### Results for films with (11-20) faces: work function, mean nearest-neighbour distance and band gap

For each of 9 films with (11-20) faces, we calculated the work function, mean nearest-neighbour distance and band gap with PBEsol, using VASP 6.6.1, and the results are collected in the table below.

| crystal | crystal structure | film | work function (eV) | mean nearest-neighbour distance (Å) | band gap (eV) |
|---|---|---|---|---|---|
| EuGeN2(11-20) | P3m1 | 3.5 Å | 2.2 | 1.911 | 0.0 |
| VN(11-20) | WC type | 6.8 Å | 4.1 | 1.968 | 0.0 |
| TiMoN2(11-20) | P-6m2 | 7.0 Å | 3.5 | 1.980 | 0.0 |
| ZrTiN2(11-20) | R-3m | 7.8 Å | 2.8 | 2.058 | 0.0 |
| WN(11-20) | WC type | 7.1 Å | 4.6 | 2.124 | 0.0 |
| Ni2BiAs(11-20) | P-6m2 | 7.6 Å | 4.6 | 2.413 | 0.0 |
| TaSnS2(11-20) | P6_3/mmc | 4.9 Å | 4.5 | 2.488 | 0.0 |
| AlCu(11-20) | – | 8 Å, Cu at the surface | 4.5 | 2.537 | 0.0 |
| Ag3Au(11-20) | R-3m | 8.6 Å | 4.5 | 2.794 | 0.0 |

At one end of the range is Ag3Au(11-20), whose mean nearest-neighbour distance is largest in the table at 2.794 Å, and at the other end is EuGeN2(11-20), whose mean nearest-neighbour distance is smallest, at 1.911 Å. A larger work function and a larger mean nearest-neighbour distance tend to go together in these crystals, even if not every crystal fits the pattern. Not every pair follows this pattern. Compare WN(11-20) and AlCu(11-20): WN(11-20) has the larger work function, 4.6 eV to 4.5 eV, and still its mean nearest-neighbour distance, 2.124 Å, is smaller than the 2.537 Å of AlCu(11-20).